For 6 crystals of space group Pn-3m we have calculated the volume per atom, elastic constant C12 and elastic constant C11 with PET-OMAD-S+D3(BJ), and the runs were done in UPET. The results are tabulated below. The column of mean atomic mass comes from the chemical formula, not from the calculations.

```
crystal	mean atomic mass (u)	volume per atom (Å³)	C12 (GPa)	C11 (GPa)
Au2O	137	16.65	121	116.15
Ag2O	77	16.88	98	88.74
Cu2Se	69	21.89	73	54.20
Cu2S	53	18.66	87	72.73
Cu2O	48	12.23	142	136.91
Na2O	21	20.09	33	41.55
```

Taken across the table, the crystals with the higher elastic constant C12 mostly show the smaller volume per atom. Cu2Se goes against this: its elastic constant C12 is higher than that of Na2O (73 GPa against 33 GPa), yet its volume per atom is larger (21.89 Å³ against 20.09 Å³). The volume per atom is largest for Cu2Se (21.89 Å³) and smallest for Cu2O (12.23 Å³). In the series Cu2O 12.23 Å³, Ag2O 16.88 Å³, Au2O 16.65 Å³, only one element is swapped for the next one down its group, and the volume per atom does not move in one direction all the way.